**Worked example: maximum gap near the Fermi level and distance to the site's neighbours for arsenic-doped crystals**

The maximum gap near the Fermi level and distance to the site's neighbours of 11 arsenic-doped crystals are given below. These values come from calculations with r2SCAN in the unnamed code.

| crystal | crystal structure | defect | max. gap near the Fermi level (eV) | mean distance to neighbours (Å) |
|---|---|---|---|---|
| CuPN2 | I-42d | As-doped, cell of 40 atoms | 2.019 | 1.7888 |
| Pb3O4 | Pbam | As-doped, cell of 28 atoms | 0.327 | 1.8808 |
| SnO2 | Pa-3 | As-doped, cell of 24 atoms | 0.593 | 2.2567 |
| Al3Ga2InN6 | Pm | As-doped, cell of 24 atoms | 0.329 | 2.2915 |
| Ga6Se5S | – | As-doped, sheet, cell of 36 atoms | 1.651 | 2.3957 |
| MoS2 | – | As-doped, sheet, cell of 36 atoms | 1.605 | 2.5554 |
| Mg2Cd3Se5 | I-4m2 | As-doped, cell of 50 atoms | 1.587 | 2.5929 |
| Hf2TiSe4S2 | – | As-doped, sheet, cell of 27 atoms | 0.245 | 2.6570 |
| MgTiO3 | – | As-doped, sheet, cell of 30 atoms | 1.522 | 2.7559 |
| BaSrCa2Sb2O | I4mm | As-doped, cell of 35 atoms | 0.865 | 2.7578 |
| Sb4Te3Se2S | – | As-doped, sheet, cell of 20 atoms | 0.565 | 2.9330 |

The maximum gap near the Fermi level ranges from 0.245 eV for As-doped Hf2TiSe4S2 to 2.019 eV for As-doped CuPN2. So As-doped CuPN2 has the largest value, and As-doped Hf2TiSe4S2 has the smallest. Plotting the distance to the site's neighbours against the maximum gap near the Fermi level would give a scattered picture. In this table the two show no clear connection.